Computed formation energy and density for crystals of space group C2/m

The following table gives the formation energy and density of 9 crystals of space group C2/m, as calculated with PBEsol in VASP 6.6.1.

| crystal | formation energy (eV/atom) | density (g/cm³) |
|---|---|---|
| Cr3SnO8 | -1.883 | 5.566 |
| NbZn2AsO7 | -1.806 | 4.880 |
| Y6ScInN8 | -1.636 | 6.103 |
| NaLiCo2O4 | -1.473 | 5.084 |
| CaHfNi4Si4 | -0.748 | 6.728 |
| TaWC2 | -0.245 | 15.158 |
| Au3BiTe4 | -0.078 | 10.368 |
| Fe3Ni2 | 0.029 | 8.680 |
| Cd3SiGe2N6 | 0.059 | 7.731 |

Among these crystals, Cr3SnO8 had the lowest formation energy (-1.883 eV/atom) and Cd3SiGe2N6 the highest (0.059 eV/atom). On the whole, the formation energy increased with the density, so that crystals with a higher density mostly had a higher formation energy. An exception to this tendency was TaWC2: its density was higher than that of Cd3SiGe2N6 (15.158 g/cm³ against 7.731 g/cm³), yet its formation energy was lower (-0.245 eV/atom against 0.059 eV/atom). The 3 crystals that contain oxygen had a mean formation energy of -1.721 eV/atom, against -0.436 eV/atom for the others.